**Table of density of states near the Fermi level, distance to the site's neighbours and change in volume per atom for point defects in crystals that contain carbon**

The table below lists the density of states near the Fermi level, distance to the site's neighbours and change in volume per atom of 6 point defects in crystals that contain carbon, calculated with r2SCAN+SOC in the unnamed code.

| crystal | crystal structure | defect | DOS within 0.4 eV of the Fermi level (states/eV per atom) | mean distance to neighbours (Å) | change in volume (%) |
|---|---|---|---|---|---|
| NbC | rock salt | W-doped, cell of 32 atoms | 0.36 | 2.21 | -0.6 |
| Ta2GaC | P6_3/mmc | Hg-doped, cell of 32 atoms | 0.35 | 3.00 | 1.2 |
| TaC | rock salt | Zr-doped, cell of 54 atoms | 0.30 | 2.28 | 0.5 |
| YC2 | I4/mmm | B-doped, cell of 24 atoms | 0.25 | 1.40 | 1.1 |
| HfC | rock salt | Na-doped, cell of 32 atoms | 0.24 | 2.43 | 0.7 |
| TiC | rock salt | F-doped, cell of 54 atoms | 0.18 | 2.30 | 0.5 |

Of the crystals listed, W-doped NbC has the highest density of states near the Fermi level (0.36 states/eV per atom) and F-doped TiC the lowest (0.18 states/eV per atom). In this table, the distance to the site's neighbours and the density of states near the Fermi level show no clear relationship. A near-identical distance to the site's neighbours, 2.28 Å for Zr-doped TaC and 2.30 Å for F-doped TiC, does not bring a similar density of states near the Fermi level. The values are 0.30 states/eV per atom and 0.18 states/eV per atom.